### Computed densities of states near the Fermi level for a set of crystals that contain titanium

Using PBE as implemented in ABINIT 10.8.3, we computed the densities of states near the Fermi level of 8 crystals that contain titanium, and the table shows them side by side. No calculation is behind the mean atomic mass. The formula of each crystal determines it. A calculation can describe a crystal without showing that it can be made. Some of the crystals here exist only on paper.

| crystal | structure | DOS within 0.2 eV of the Fermi level (states/eV per atom) | mean atomic mass (u) |
|---|---|---|---|
| TiNbPb2O6 | P4mm | 0.29 | 65.1 |
| TiTa2C3 | Immm | 0.31 | 74.3 |
| TiMo2Si2C5 | R3m | 0.43 | 35.6 |
| Ti4TeO3 | P-6m2 | 0.91 | 45.9 |
| Ti3TaN4 | P-3m1 | 0.63 | 47.6 |
| TiW2B6 | R-3m | 0.40 | 53.4 |
| Ti3Pt | Pm-3n | 1.25 | 84.7 |
| HfTiSi2Ge2 | C2 | 0.35 | 71.3 |

No other crystal in the table reaches the density of states near the Fermi level of Ti3Pt, 1.25 states/eV per atom, and none falls below that of TiNbPb2O6, 0.29 states/eV per atom. As far as this table goes, density of states near the Fermi level and mean atomic mass appear unrelated.